Listed below are the effective electron mass, bulk modulus, band gap and shear modulus of 9 crystals that contain tellurium, as calculated with rVV10 using the unnamed plane-wave code.

```
crystal	structure	electron mass (mₑ)	bulk modulus (GPa)	band gap (eV)	shear modulus (GPa)
WMoTe2Se2	P-6m2	0.479	46	0.68	30.0
WMo3Te8	P-6m2	0.534	40	0.69	27.1
GeBiSbTe4	R-3m	0.127	36	0.39	22.3
Ga4Te2SeS	Cm	0.124	29	0.34	15.1
TeSe11	C2	0.122	26	0.47	14.6
SiBiTe3	R-3	0.101	26	0.45	13.6
TeH2C10O2F4	P-1	1.097	16	2.27	5.2
TeH8C13	P2/c	5.182	12	2.01	3.4
As2TeH4C	P2_1/c	0.956	8	1.11	3.1
```

With 2.27 eV, TeH2C10O2F4 has the largest band gap of all crystals in the table, whereas the band gap of Ga4Te2SeS is smallest, at 0.34 eV. The band gaps and effective electron masses in the table are broadly correlated: crystals with a larger band gap mostly show a larger effective electron mass.

This trend is not followed by TeSe11 and GeBiSbTe4. For TeSe11, the band gap is 0.47 eV and the effective electron mass is 0.122 mₑ, while for GeBiSbTe4 they are 0.39 eV and 0.127 mₑ. Thus the band gap of TeSe11 is larger, but its effective electron mass is smaller. Among the crystals in the table, 3 contain carbon. Their mean band gap is 1.80 eV, while that of the others is 0.50 eV.